The following table contains calculated values of the density and lattice parameter a for 8 crystals of space group Cmm2 that contain oxygen. The calculations were carried out in the unnamed plane-wave code with PBE.

| crystal | density (g/cm³) | a (Å) |
|---|---|---|
| HfTiW2O8 | 8.58 | 6.86 |
| Cu2Ag2SO | 5.66 | 6.29 |
| HfTi2WO8 | 7.06 | 6.66 |
| VIr2RuO8 | 8.67 | 6.40 |
| TaIr2RuO8 | 9.81 | 6.50 |
| SiGeSn2O8 | 6.06 | 6.49 |
| NbIr2RuO8 | 8.74 | 6.51 |
| Ti2Sn3O10 | 5.73 | 6.72 |

The values of the density and of the lattice parameter a show no evident relation to each other in this table. The lattice parameter a ranges from 6.29 Å for Cu2Ag2SO to 6.86 Å for HfTiW2O8.